Computed volume per atom, elastic constant C12 and elastic constant C11 of crystals that contain iodine

The following table gives calculated volume per atom, elastic constant C12 and elastic constant C11 for 12 crystals that contain iodine. The calculations used PET-OMat-S as implemented in UPET.

```json
[
  {"crystal": "MgZnIN", "structure": "R3m", "volume per atom (Å³)": 17.5, "C12 (GPa)": 46.7, "C11 (GPa)": 146.25},
  {"crystal": "NaTiIN", "structure": "R3m", "volume per atom (Å³)": 18.7, "C12 (GPa)": 53.0, "C11 (GPa)": 142.94},
  {"crystal": "La2Ir2I", "structure": "P6_3/mmc", "volume per atom (Å³)": 29.5, "C12 (GPa)": 86.1, "C11 (GPa)": 129.52},
  {"crystal": "NaLaAsI", "structure": "P4/mmm", "volume per atom (Å³)": 31.7, "C12 (GPa)": 42.3, "C11 (GPa)": 80.50},
  {"crystal": "NiAgAsI", "structure": "R3m", "volume per atom (Å³)": 22.4, "C12 (GPa)": 36.2, "C11 (GPa)": 76.10},
  {"crystal": "CrCuAsI", "structure": "R3m", "volume per atom (Å³)": 22.7, "C12 (GPa)": 33.7, "C11 (GPa)": 74.67},
  {"crystal": "NaLaBiI", "structure": "P4/mmm", "volume per atom (Å³)": 36.4, "C12 (GPa)": 31.5, "C11 (GPa)": 55.71},
  {"crystal": "CsBaI3", "structure": "cubic perovskite", "volume per atom (Å³)": 62.6, "C12 (GPa)": 3.0, "C11 (GPa)": 26.58},
  {"crystal": "Na4SrSe2I2", "structure": "P4/mmm", "volume per atom (Å³)": 36.4, "C12 (GPa)": 15.2, "C11 (GPa)": 24.44},
  {"crystal": "TlGeI3", "structure": "R3m", "volume per atom (Å³)": 46.4, "C12 (GPa)": 6.6, "C11 (GPa)": 15.35},
  {"crystal": "K4SrSe2I2", "structure": "P4/mmm", "volume per atom (Å³)": 47.9, "C12 (GPa)": 13.3, "C11 (GPa)": 14.44},
  {"crystal": "Cs3As2I9", "structure": "P-3m1", "volume per atom (Å³)": 46.1, "C12 (GPa)": 4.2, "C11 (GPa)": 13.71}
]
```

On the whole, the elastic constant C12 increases with the elastic constant C11, though the trend admits exceptions. One departure from the trend concerns CsBaI3 and K4SrSe2I2. The elastic constant C11 is 26.58 GPa for CsBaI3 and 14.44 GPa for K4SrSe2I2, while the elastic constant C12 is 3.0 GPa and 13.3 GPa respectively, so the elastic constant C12 of CsBaI3 is lower. Of all entries, the highest elastic constant C11 belongs to MgZnIN (146.25 GPa) and the lowest elastic constant C11 to Cs3As2I9 (13.71 GPa).